Formation energy, density and volume per atom calculated for crystals that contain antimony

We report here the formation energy, density and volume per atom of 18 crystals that contain antimony, as calculated at the SCAN level in VASP. Calculations of this kind do not show whether all of these crystals can be made, and some of them exist only on paper.

| crystal | formation energy (eV/atom) | density (g/cm³) | volume per atom (Å³) |
|---|---|---|---|
| Ca2MgSbN (P4/mmm) | -1.082 | 3.86 | 20.65 |
| K3SbS4 (I-43m) | -1.055 | 2.66 | 28.71 |
| Zr2CuSb3 (P-4m2) | -0.526 | 7.80 | 21.68 |
| Mg3SbAs (Cmme) | -0.426 | 3.47 | 25.81 |
| Al2Ga2SbAs3 (Cmm2) | -0.378 | 4.61 | 24.31 |
| Al4Sb3As (I-42m) | -0.291 | 4.12 | 27.60 |
| Ni2SbAs (P-6m2) | -0.290 | 8.51 | 15.33 |
| In4SbAs3 (P-43m) | -0.272 | 5.61 | 29.84 |
| In4SbP3 (P-43m) | -0.248 | 5.06 | 27.63 |
| Ga3Sb2P (Imm2) | -0.216 | 5.24 | 25.55 |
| Ga2InSbAs2 (P3m1) | -0.206 | 5.48 | 26.56 |
| InSb (wurtzite) | -0.170 | 5.67 | 34.66 |
| BiSb6As (R3m) | 0.028 | 6.99 | 30.13 |
| GaInSbN (P3m1) | 0.079 | 6.18 | 21.50 |
| SnSb (P6/mmm) | 0.103 | 7.17 | 27.85 |
| B2SbAs (P-4m2) | 0.206 | 5.72 | 15.83 |
| GaInSb2N4 (Pm) | 0.233 | 6.07 | 16.56 |
| HgSb3 (Cu3Au type) | 0.304 | 8.88 | 26.45 |

The data show no consistent trend linking the density to the volume per atom. In g/cm³, the density is 1.6605 times the ratio of the mean atomic mass in u to the volume per atom in Å³. Separating the table into the 3 crystals that contain nitrogen and the others gives mean volumes per atom of 19.57 Å³ and 25.86 Å³ respectively. At 34.66 Å³, the volume per atom of InSb is the largest in the set. The smallest value, 15.33 Å³, belongs to Ni2SbAs. A similar volume per atom does not imply a similar density: Ga2InSbAs2 and HgSb3, at 26.56 Å³ and 26.45 Å³, have densities of 5.48 g/cm³ and 8.88 g/cm³ respectively.